**Crystals that contain barium: effective electron mass and band gap**

Here are 11 crystals that contain barium. Their effective electron mass and band gap were calculated with optB88-vdW in SIESTA 5.4.2. Relaxation was done separately, with r2SCAN.

| crystal | structure | electron mass (mₑ) | band gap (eV) |
|---|---|---|---|
| Ba2ZrSnO6 | P4/mmm | 0.3 | 2.1 |
| Ba2SrTi3O9 | Cm | 0.8 | 2.1 |
| Ba2AuN | R3m | 0.2 | 0.9 |
| Ba3HfTi2O9 | Amm2 | 0.9 | 2.6 |
| Ba4Y2ScSbSe10 | Cm | 0.5 | 1.2 |
| Ba3Sr2CaO6 | P-62m | 0.6 | 2.7 |
| BaSrPt2O6 | P-6m2 | 0.9 | 1.6 |
| Ba3SrCa2O6 | P-62m | 0.6 | 2.7 |
| BaMnO3 | R3m | 2.9 | 1.3 |
| Ba3ZrTi2O9 | P4/mmm | 0.7 | 1.8 |
| BaCaTi2O6 | Fm-3m | 0.6 | 1.8 |

The largest effective electron mass belongs to BaMnO3 (2.9 mₑ) and the smallest to Ba2AuN (0.2 mₑ). There is no clear relation between the effective electron mass and the band gap in this table.